**Reading a table of crystals that contain germanium: density, maximum zone-centre phonon frequency without LO shift and volume per atom**

The table below lists the density, maximum zone-centre phonon frequency without LO shift and volume per atom of 8 crystals that contain germanium, all calculated with Tersoff in LAMMPS 22 Jul 2025.

```
crystal,structure,density (g/cm³),"max. phonon at Γ, no LO shift (cm⁻¹)",volume per atom (Å³)
SiGe3,P-4m2,4.66,434.2,21.9
SiGe2,Imm2,4.42,443.0,21.7
Si5Ge3,Pmm2,3.55,510.4,21.0
Si2Ge,I-4m2,3.42,514.1,20.8
Si3Ge,P2/m,3.16,528.6,20.6
Si7Ge,P-4m2,2.75,528.7,20.3
Si7Ge,Pm,2.75,529.9,20.3
Si7Ge,Pmm2,2.75,531.1,20.3
```

Crystals with a larger volume per atom tend, on the whole, to have a lower maximum zone-centre phonon frequency without LO shift. The highest maximum zone-centre phonon frequency without LO shift in the table belongs to Si7Ge (Pmm2), at 531.1 cm⁻¹, and the lowest to SiGe3, at 434.2 cm⁻¹.